### Point defects in crystals that contain platinum: distance to the site's neighbours and change in volume per atom

The table lists the distance to the site's neighbours and change in volume per atom of 9 point defects in crystals that contain platinum. All values were calculated with EAM in LAMMPS.

| crystal | crystal structure | defect | mean distance to neighbours (Å) | change in volume (%) |
|---|---|---|---|---|
| Au3Pt4 | R-3m | 25% Pd | 2.80 | -0.902 |
| Ag3Pt | Cu3Au type | Ni-doped, cell of 32 atoms | 2.81 | -0.145 |
| Pt | fcc | Ag-doped, cell of 27 atoms | 2.79 | -0.024 |
| TiPt3 | Cu3Au type | Al-doped, cell of 32 atoms | 2.81 | 0.112 |
| TiPt | Pmma | Ag-doped, cell of 32 atoms | 2.87 | 0.418 |
| CuPt7 | Fm-3m | Au-doped, cell of 32 atoms | 2.75 | 0.438 |
| Al3Cu3AgPt5 | P2/m | 20% Au | 2.76 | 1.949 |
| Fe4Ni7Pt5 | P-4m2 | 20% Ag | 2.63 | 2.909 |
| Fe2Ni9Pt | Cmmm | 11.1% Al | 2.56 | 3.496 |

Distance to the site's neighbours and change in volume per atom tend to move in opposite directions. Where the distance to the site's neighbours is larger, the change in volume per atom is usually smaller. Ag-doped TiPt and Au3Pt4 with 25% Pd run against this trend. Ag-doped TiPt has the larger distance to the site's neighbours (2.87 Å against 2.80 Å). Yet its change in volume per atom is larger, at 0.418 % against -0.902 %. The change in volume per atom of Fe2Ni9Pt with 11.1% Al is the largest in this set, at 3.496 %. At the other end, Au3Pt4 with 25% Pd has a change in volume per atom of -0.902 %.